The values below are minimum direct gaps of 8 crystals of space group R-3m, computed with HSE06@PBE as implemented in GPAW. The crystal structures were relaxed beforehand with a different method, PBE+D3(BJ). The mean atomic mass is not a calculated result but follows from the formula.

| crystal | mean atomic mass (u) | minimum direct gap (eV) |
|---|---|---|
| Bi2TeSe2 | 140.70 | 0.9 |
| CdI2 | 122.07 | 3.0 |
| Sb2TeSe2 | 105.81 | 0.4 |
| CdBr2 | 90.74 | 4.0 |
| Sb2S3 | 67.94 | 0.5 |
| CdCl2 | 61.10 | 4.9 |
| ZnCl2 | 45.43 | 5.8 |
| CdPtH6 | 39.19 | 4.3 |

The minimum direct gap ranges from 0.4 eV for Sb2TeSe2 to 5.8 eV for ZnCl2. Where the minimum direct gap is larger, the mean atomic mass is usually lower.

The tendency does not hold for Bi2TeSe2 and Sb2TeSe2. With 0.9 eV against 0.4 eV, Bi2TeSe2 leads in minimum direct gap, while its mean atomic mass of 140.70 u is higher than the 105.81 u of Sb2TeSe2. In the series CdCl2 4.9 eV, CdBr2 4.0 eV, CdI2 3.0 eV, one element moves down its group, and the minimum direct gap falls at each step.